### Table of substitution energy, distance to the site's neighbours and change in volume per atom for germanium-doped crystals

Below are the substitution energy, distance to the site's neighbours and change in volume per atom for 7 germanium-doped crystals. I computed every value with SevenNet-l3i5+D3(BJ) in SevenNet.

```
crystal      crystal structure                                                                defect  substitution energy (eV)  mean distance to neighbours (Å)  change in volume (%)
Si3N4                   P6_3/m                                            Ge-doped, cell of 28 atoms                       2.6                           1.8226                 1.462
TaBiO4                     P-1                                            Ge-doped, cell of 24 atoms                       1.3                           2.3709                -1.678
GaInAsP                    R3m                                            Ge-doped, cell of 32 atoms                       0.8                           2.4550                 0.290
Al2GaInN4                   Cm                                            Ge-doped, cell of 32 atoms                       2.9                           1.9209                 0.850
InGaZnO4                   R3m                                            Ge-doped, cell of 28 atoms                       1.4                           1.8847                 0.384
Al2Ga2InSb5                R3m                                            Ge-doped, cell of 40 atoms                       0.1                           2.4944                -1.131
GaInSe2                 P6_3mc  Ge-doped, −1.5% biaxial strain in the (0001) plane, cell of 32 atoms                       0.7                           2.5665                 0.539
```

I get the smallest distance to the site's neighbours for Ge-doped Si3N4 (1.8226 Å) and the largest distance to the site's neighbours for Ge-doped GaInSe2 (2.5665 Å). I see a tendency for the substitution energy to be lower where the distance to the site's neighbours is larger. Ge-doped Al2GaInN4 and Ge-doped Si3N4 do not fit the trend: distance to the site's neighbours 1.9209 Å against 1.8226 Å, yet substitution energy 2.9 eV against 2.6 eV, so the substitution energy of Ge-doped Al2GaInN4 is higher.